This table lists the minimum direct gaps of 8 crystals of space group P6_3/mmc. The values were calculated with RPBE in SIESTA. These calculations start from structures that had already been relaxed with PBEsol. The mean atomic mass column was not calculated. It comes from the formula of each crystal.

```json
[
  {"crystal": "SrHfO3", "minimum direct gap (eV)": 3.79, "mean atomic mass (u)": 62.82},
  {"crystal": "SrZrO3", "minimum direct gap (eV)": 3.39, "mean atomic mass (u)": 45.37},
  {"crystal": "Zn2AlInO5", "minimum direct gap (eV)": 1.95, "mean atomic mass (u)": 39.17},
  {"crystal": "ScZn2InO5", "minimum direct gap (eV)": 1.91, "mean atomic mass (u)": 41.17},
  {"crystal": "SrTiO3", "minimum direct gap (eV)": 1.86, "mean atomic mass (u)": 36.70},
  {"crystal": "GaCuO2", "minimum direct gap (eV)": 1.78, "mean atomic mass (u)": 41.32},
  {"crystal": "Zn2GaInO5", "minimum direct gap (eV)": 1.58, "mean atomic mass (u)": 43.92},
  {"crystal": "KLaO2", "minimum direct gap (eV)": 1.44, "mean atomic mass (u)": 52.50}
]
```

Knowing the mean atomic mass of a crystal in this table does not help much to guess its minimum direct gap. A mean minimum direct gap of 3.01 eV is found for the 3 crystals that contain strontium. The remaining crystals give a mean of 1.73 eV.